# Density of states near the Fermi level, mean nearest-neighbour distance, density and formation energy for a set of crystals that contain titanium

Below are 10 crystals that contain titanium with their density of states near the Fermi level, mean nearest-neighbour distance, density and formation energy. I computed every value in VASP at the rev-vdW-DF2 level.

| crystal | DOS within 0.2 eV of the Fermi level (states/eV per atom) | mean nearest-neighbour distance (Å) | density (g/cm³) | formation energy (eV/atom) |
|---|---|---|---|---|
| TiNb2Se6 (R-3) | 0.558 | 2.574 | 6.1 | -0.945 |
| TiBrO (Pmmn) | 0.546 | 2.201 | 4.4 | -2.392 |
| TiSnTe4 (P-3m1) | 0.541 | 2.877 | 6.4 | -0.368 |
| TiTe2 (P6_3mc) | 0.521 | 2.767 | 6.2 | -0.709 |
| TiSn2Se6 (R-3) | 0.473 | 2.628 | 5.7 | -0.542 |
| TiMo2Se6 (P-3m1) | 0.425 | 2.554 | 6.4 | -0.671 |
| ZrTiTe4 (P2/m) | 0.383 | 2.810 | 6.4 | -0.796 |
| TiSn2Se6 (C2/m) | 0.325 | 2.650 | 5.7 | -0.559 |
| TiWO4 (I-4m2) | 0.313 | 1.962 | 7.4 | -2.579 |
| TiPtS4 (P-3m1) | 0.184 | 2.415 | 5.4 | -0.963 |

I find the highest formation energy for TiSnTe4 (-0.368 eV/atom) and the lowest formation energy for TiWO4 (-2.579 eV/atom). Most crystals with a larger mean nearest-neighbour distance also come out with a higher formation energy.

This does not hold for ZrTiTe4 and TiSn2Se6 (R-3): ZrTiTe4 has the larger mean nearest-neighbour distance of the two, 2.810 Å against 2.628 Å, and still the lower formation energy, -0.796 eV/atom against -0.542 eV/atom. The mean formation energy comes to -0.490 eV/atom over the 3 crystals that contain tin, and to -1.294 eV/atom over all others.